I used Quantum ESPRESSO 7.5 with HSE06 to calculate the band gaps for 8 crystals that contain chlorine. The table gives the values I obtained. Before these calculations, I had relaxed the crystal structures with r2SCAN. The mean atomic mass follows from the formula of each crystal and was not obtained from the calculations.

| crystal | structure | band gap (eV) | mean atomic mass (u) |
|---|---|---|---|
| CsRbPdBr5Cl | Imm2 | 1.45 | 84.42 |
| CsRbPdBr3Cl3 | C2 | 1.53 | 74.54 |
| AgCl | rock salt | 2.40 | 71.66 |
| CdCl2 | Pnnm | 3.75 | 61.10 |
| CsRbPdCl6 | F-43m | 2.44 | 59.72 |
| K2PtCl4 | P4/mmm | 3.30 | 59.30 |
| CaCl2 | Pbcn | 6.99 | 36.99 |
| Na2LiScCl6 | Fm-3m | 5.28 | 31.06 |

The mean atomic mass and the band gap mostly move in opposite directions: when the mean atomic mass is higher, the band gap is usually smaller. I noticed at least one case that does not fit. With 61.10 u, the mean atomic mass of CdCl2 is higher than the 59.72 u of CsRbPdCl6, but the band gap of CdCl2 is larger, at 3.75 eV against 2.44 eV.